Calculations with rigid-ion Morse in LAMMPS supplied the mean nearest-neighbour distance, density and lattice parameter b for the 6 crystals of space group Fmm2 listed here. No calculation was needed for the mean atomic mass, which is fixed by the composition of each crystal.

| crystal | mean nearest-neighbour distance (Å) | density (g/cm³) | b (Å) | mean atomic mass (u) |
|---|---|---|---|---|
| Si3GeO8 | 1.62 | 2.12 | 12.744 | 24 |
| Si3SnO8 | 1.63 | 2.25 | 12.853 | 28 |
| Sr2Ca2Al6O13 | 1.86 | 2.94 | 12.704 | 27 |
| ZrSi3O8 | 1.64 | 1.98 | 12.907 | 25 |
| ZrSn3O8 | 1.93 | 2.55 | 15.190 | 48 |
| MgZnO2 | 1.97 | 4.25 | 12.913 | 30 |

Broadly speaking, mean atomic mass and mean nearest-neighbour distance increase together in this table. One departure from the rule concerns Si3SnO8 and Sr2Ca2Al6O13. Although Si3SnO8 has the higher mean atomic mass (28 u, compared with 27 u), its mean nearest-neighbour distance of 1.63 Å is smaller than the 1.86 Å of Sr2Ca2Al6O13.